The table below lists the electronic permittivity, mean nearest-neighbour distance and maximum zone-centre phonon frequency without LO shift of 6 crystals of space group Fd-3m, all calculated with PBEsol in the unnamed plane-wave code.

\begin{tabular}{lrrr}
\hline
crystal & electronic relative permittivity & mean nearest-neighbour distance (Å) & max. phonon at Γ, no LO shift (cm⁻¹) \\
\hline
Ge3N4 & 6.9 & 1.93 & 826 \\
Y2Ti2O7 & 6.0 & 2.01 & 772 \\
Si3N4 & 5.3 & 1.81 & 954 \\
Lu2Zr2O7 & 4.9 & 2.12 & 774 \\
Lu2Hf2O7 & 4.7 & 2.11 & 795 \\
TiO2 & 3.2 & 1.80 & 991 \\
\hline
\end{tabular}

Lu2Zr2O7 has the largest mean nearest-neighbour distance here, 2.12 Å, while TiO2 has the smallest mean nearest-neighbour distance, 1.80 Å. The maximum zone-centre phonon frequency without LO shift and the mean nearest-neighbour distance mostly move in opposite directions here. The tendency does not hold everywhere. Compare Lu2Zr2O7 and Y2Ti2O7: the maximum zone-centre phonon frequency without LO shift is 774 cm⁻¹ for Lu2Zr2O7 and 772 cm⁻¹ for Y2Ti2O7, while the mean nearest-neighbour distance is 2.12 Å for Lu2Zr2O7 and 2.01 Å for Y2Ti2O7, so the mean nearest-neighbour distance of Lu2Zr2O7 is larger.